### Calculated maximum shift of a host atom, outward shift of the neighbours, density of states near the Fermi level and defect formation energy of point defects in crystals that contain barium

For 9 point defects in crystals that contain barium we give the maximum shift of a host atom, outward shift of the neighbours, density of states near the Fermi level and defect formation energy. All values were computed with r2SCAN using the unnamed plane-wave code.

\begin{tabular}{lrrrrrr}
\hline
crystal & crystal structure & defect & max. shift of a host atom (Å) & mean outward shift of neighbours (Å) & DOS within 0.4 eV of the Fermi level (states/eV per atom) & defect formation energy (eV) \\
\hline
AcBa3 & P6\_3/mmc & Ba vacancy, cell of 23 atoms & 0.3 & 0.0 & 1.77 & 1.193 \\
BaSr3 & Fm-3m & Ba-on-Sr antisite (next to 4 Ba and 4 Sr), cell of 32 atoms & 0.0 & 0.0 & 1.40 & -0.008 \\
BaPtP & P2\_13 & P vacancy, cell of 23 atoms & 0.4 & 0.4 & 0.39 & 2.791 \\
BaGa6Ir & P4/mmm & Ga-on-Ir antisite, cell of 32 atoms & 0.1 & 0.1 & 0.32 & 0.993 \\
BaSi2 & CdI2 type & Si vacancy, cell of 53 atoms & 0.3 & -0.2 & 0.32 & 0.978 \\
Ba2Cu3O5 & Cmmm & O vacancy (site 3 of 3), cell of 49 atoms & 0.2 & 0.1 & 0.25 & 2.529 \\
BaSrTa2O6 & P4/mmm & O vacancy (site 3 of 3), cell of 29 atoms & 0.0 & 0.0 & 0.24 & 6.738 \\
Ba2CuHgO4 & P4/mmm & Ba vacancy, cell of 31 atoms & 0.2 & 0.2 & 0.23 & 7.341 \\
Ba3Zn2Au2P4 & P-3m1 & Ba vacancy (next to 6 Au and 6 P), cell of 32 atoms & 0.1 & 0.0 & 0.12 & 3.495 \\
\hline
\end{tabular}

The defect formation energy tends to fall as the density of states near the Fermi level rises. Compare the Ba vacancy in AcBa3 with the Si vacancy in BaSi2: the density of states near the Fermi level is 1.77 states/eV per atom and 0.32 states/eV per atom respectively, so the Ba vacancy in AcBa3 has the higher density of states near the Fermi level, yet its defect formation energy is higher (1.193 eV against 0.978 eV). The highest density of states near the Fermi level belongs to the Ba vacancy in AcBa3 (1.77 states/eV per atom) and the lowest to the Ba vacancy in Ba3Zn2Au2P4 (0.12 states/eV per atom). Defect energies here are for neutral defects, with atoms exchanged with the pure elements.